**Crystals that contain platinum: Poisson's ratio, shear modulus and Debye temperature from calculations**

Let's start with the table. It holds the Poisson's ratio, shear modulus and Debye temperature of 13 crystals that contain platinum, all computed with EAM in LAMMPS 22 Jul 2025.

```
crystal	structure	Poisson's ratio	shear modulus (GPa)	elastic Debye temperature (K)
Co6NiPt	P4/mmm	0.35	59.3	344.9
CoNi2Pt	P4mm	0.35	60.7	316.7
FeNi2Pt	Imma	0.36	59.7	315.3
NiCu2Pt	C2/m	0.35	61.0	313.1
Fe2NiCu4Pt	Amm2	0.34	48.6	310.0
Fe2Pd3Pt3	P4mm	0.36	70.4	300.3
Ni2PdPt	R3m	0.36	58.1	297.1
CoPt	P4/nmm	0.36	66.2	287.6
FeCo6Pt7	C2/m	0.37	64.8	285.2
Fe2Co5NiPt8	I-42m	0.37	63.0	281.1
Fe2CoPt	P-6m2	0.40	39.2	258.6
Pd2Pt7	P-31m	0.39	64.0	247.8
Pd5Pt3Mo4	C2	0.42	30.0	202.9
```

The shear modulus spans from 30.0 GPa for Pd5Pt3Mo4 up to 70.4 GPa for Fe2Pd3Pt3. Sorting by Poisson's ratio tells you little about the shear modulus. The two don't follow each other in any obvious way in this set.